### Calculated density of states near the Fermi level and defect formation energy for point defects in crystals that contain indium

We use VASP to calculate, with PBEsol, the density of states near the Fermi level and defect formation energy of 17 point defects in crystals that contain indium. The table collects the results.

```json
[
  {"crystal": "Ti3InN4", "crystal structure": "Pm-3m", "defect": "Ti-on-In antisite, cell of 32 atoms", "DOS within 0.4 eV of the Fermi level (states/eV per atom)": 0.391, "defect formation energy (eV)": -6.44},
  {"crystal": "AgInTe2", "crystal structure": "R-3m", "defect": "Te-on-Ag antisite, cell of 28 atoms", "DOS within 0.4 eV of the Fermi level (states/eV per atom)": 0.441, "defect formation energy (eV)": 0.28},
  {"crystal": "ScTaInC", "crystal structure": "P-6m2", "defect": "Sc vacancy, cell of 31 atoms", "DOS within 0.4 eV of the Fermi level (states/eV per atom)": 0.438, "defect formation energy (eV)": 4.54},
  {"crystal": "Nb12Al3In", "crystal structure": "Pmmm", "defect": "Al vacancy (site 2 of 2), cell of 31 atoms", "DOS within 0.4 eV of the Fermi level (states/eV per atom)": 1.240, "defect formation energy (eV)": 4.02},
  {"crystal": "GaIn2Sb3", "crystal structure": "P3m1", "defect": "Sb-on-In antisite (site 1 of 2), +2% biaxial strain in the (0001) plane, cell of 24 atoms", "DOS within 0.4 eV of the Fermi level (states/eV per atom)": 0.184, "defect formation energy (eV)": 1.31},
  {"crystal": "GaInSb2", "crystal structure": "Cm", "defect": "Sb vacancy (next to 4 In and 2 Sb), cell of 31 atoms", "DOS within 0.4 eV of the Fermi level (states/eV per atom)": 0.434, "defect formation energy (eV)": 0.69},
  {"crystal": "LaLu2Ga4In5", "crystal structure": "Pmm2", "defect": "La-on-In antisite (site 5 of 5), cell of 24 atoms", "DOS within 0.4 eV of the Fermi level (states/eV per atom)": 0.476, "defect formation energy (eV)": 0.69},
  {"crystal": "GaInTe2", "crystal structure": "R-3m", "defect": "Ga vacancy, cell of 27 atoms", "DOS within 0.4 eV of the Fermi level (states/eV per atom)": 0.375, "defect formation energy (eV)": 0.20},
  {"crystal": "InBAs2", "crystal structure": "P3m1", "defect": "As vacancy (3-fold site), cell of 35 atoms", "DOS within 0.4 eV of the Fermi level (states/eV per atom)": 0.203, "defect formation energy (eV)": -0.70},
  {"crystal": "InSb", "crystal structure": "Cmcm", "defect": "In vacancy (site 1 of 2), cell of 23 atoms", "DOS within 0.4 eV of the Fermi level (states/eV per atom)": 0.408, "defect formation energy (eV)": 0.87},
  {"crystal": "Ti2InC", "crystal structure": "P6_3/mmc", "defect": "Ti vacancy, cell of 31 atoms", "DOS within 0.4 eV of the Fermi level (states/eV per atom)": 0.507, "defect formation energy (eV)": 5.37},
  {"crystal": "InN", "crystal structure": "I4/mmm", "defect": "N vacancy, −2.4% biaxial strain in the (001) plane, cell of 31 atoms", "DOS within 0.4 eV of the Fermi level (states/eV per atom)": 0.132, "defect formation energy (eV)": 1.80},
  {"crystal": "ScInPt", "crystal structure": "P-62m", "defect": "In-on-Sc antisite, cell of 27 atoms", "DOS within 0.4 eV of the Fermi level (states/eV per atom)": 0.524, "defect formation energy (eV)": 1.65},
  {"crystal": "TaNbIn2N4", "crystal structure": "P-6m2", "defect": "C interstitial, cell of 33 atoms", "DOS within 0.4 eV of the Fermi level (states/eV per atom)": 0.126, "defect formation energy (eV)": 3.73},
  {"crystal": "ScAlInAs3", "crystal structure": "P3m1", "defect": "Al-on-As antisite (next to 3 In and 3 Sc), cell of 24 atoms", "DOS within 0.4 eV of the Fermi level (states/eV per atom)": 0.348, "defect formation energy (eV)": 2.01},
  {"crystal": "In7Pt3", "crystal structure": "Im-3m", "defect": "Pt-on-In antisite (7-fold site), cell of 40 atoms", "DOS within 0.4 eV of the Fermi level (states/eV per atom)": 0.338, "defect formation energy (eV)": 2.49},
  {"crystal": "Nb3In", "crystal structure": "Pm-3n", "defect": "B interstitial, cell of 33 atoms", "DOS within 0.4 eV of the Fermi level (states/eV per atom)": 1.088, "defect formation energy (eV)": 1.25}
]
```

In this table, the defect formation energy and the density of states near the Fermi level show no clear relation. The density of states near the Fermi level is highest for the Al vacancy in Nb12Al3In and lowest for the C interstitial in TaNbIn2N4: 1.240 states/eV per atom against 0.126 states/eV per atom.